**Table: mean nearest-neighbour distances for crystals of space group Cmmm**

Below are 15 crystals of space group Cmmm with their mean nearest-neighbour distances, as calculated in UPET with PET-MAD-S 1.6. The mean atomic mass is simply derived from the formula, so it does not depend on the calculations.

```json
[
  {"crystal": "YScAl2N4", "mean atomic mass (u)": 30.48, "mean nearest-neighbour distance (Å)": 2.20},
  {"crystal": "MgPdF4", "mean atomic mass (u)": 34.45, "mean nearest-neighbour distance (Å)": 1.98},
  {"crystal": "Sc4GaInN6", "mean atomic mass (u)": 37.37, "mean nearest-neighbour distance (Å)": 2.20},
  {"crystal": "TiPbO4", "mean atomic mass (u)": 53.18, "mean nearest-neighbour distance (Å)": 2.00},
  {"crystal": "ZrNbMo2N4", "mean atomic mass (u)": 54.01, "mean nearest-neighbour distance (Å)": 2.20},
  {"crystal": "La3Si7", "mean atomic mass (u)": 61.33, "mean nearest-neighbour distance (Å)": 2.84},
  {"crystal": "Na2YTe2F", "mean atomic mass (u)": 68.18, "mean nearest-neighbour distance (Å)": 2.71},
  {"crystal": "GaIn3Se4", "mean atomic mass (u)": 91.26, "mean nearest-neighbour distance (Å)": 2.87},
  {"crystal": "W2MoSe9", "mean atomic mass (u)": 97.86, "mean nearest-neighbour distance (Å)": 2.45},
  {"crystal": "Ba3Ge4", "mean atomic mass (u)": 100.36, "mean nearest-neighbour distance (Å)": 2.91},
  {"crystal": "TaAl", "mean atomic mass (u)": 103.97, "mean nearest-neighbour distance (Å)": 2.81},
  {"crystal": "CsScI4", "mean atomic mass (u)": 114.24, "mean nearest-neighbour distance (Å)": 3.02},
  {"crystal": "Nb3Au", "mean atomic mass (u)": 118.92, "mean nearest-neighbour distance (Å)": 2.82},
  {"crystal": "AlIn3Pt2", "mean atomic mass (u)": 126.93, "mean nearest-neighbour distance (Å)": 2.66},
  {"crystal": "Hg4Te3S", "mean atomic mass (u)": 152.15, "mean nearest-neighbour distance (Å)": 2.86}
]
```

On the whole, the mean nearest-neighbour distance and the mean atomic mass go up together: a larger mean nearest-neighbour distance tends to come with a higher mean atomic mass. GaIn3Se4 and AlIn3Pt2 go the other way. Although the mean nearest-neighbour distance of GaIn3Se4 (2.87 Å) is larger than that of AlIn3Pt2 (2.66 Å), the mean atomic mass of GaIn3Se4 (91.26 u) is lower than that of AlIn3Pt2 (126.93 u). The mean nearest-neighbour distance ranges from 1.98 Å for MgPdF4 up to 3.02 Å for CsScI4.